The following table gives formation energy, volume per atom and density for 19 crystals of space group P-4m2. These are calculated values, obtained with VASP 6.6.1 at the PBE level.

```
crystal,formation energy (eV/atom),volume per atom (Å³),density (g/cm³)
Ba3Sr3Sn2S2,-1.0219,40.2,4.032
Tl6BiSb5,0.1469,39.8,7.104
MnHgTe2,-0.1301,34.1,6.217
In6Sb5N,0.0718,32.2,5.641
Ca2MgGe2Pb,-0.2749,28.5,4.444
Na4Tl3Au,-0.1750,26.0,7.197
La2CoCuSb4,-0.6658,24.9,7.389
La2CuAgGe4,-0.3807,22.7,6.777
KNaPbN2,0.5300,21.8,4.538
TiSnS4,-0.5566,20.9,3.908
ZrTiS4,-1.1151,19.6,3.775
Ni2PBr,-0.0999,17.7,5.345
LiMg2In2Pd3,-0.5874,17.2,7.276
NaW7,0.6309,16.5,16.433
TiNb3Ru8,-0.0640,15.6,10.098
Ba3Na2SrLi2H12,-0.4100,13.7,3.463
HfNbGe2O8,-2.1509,10.9,6.894
ZrSiO4,-2.5568,10.6,4.800
TaVO4,-2.4535,10.2,8.006
```

For density, the extremes are NaW7 at 16.433 g/cm³ and Ba3Na2SrLi2H12 at 3.463 g/cm³, the former being the highest and the latter the lowest in the table. The density shows no clear dependence on the formation energy in these results. The 3 crystals that contain sulfur have a mean density of 3.905 g/cm³, against 6.976 g/cm³ for the remainder.

Densities from PBE are usually a little low, as the volumes it gives are slightly larger than measured.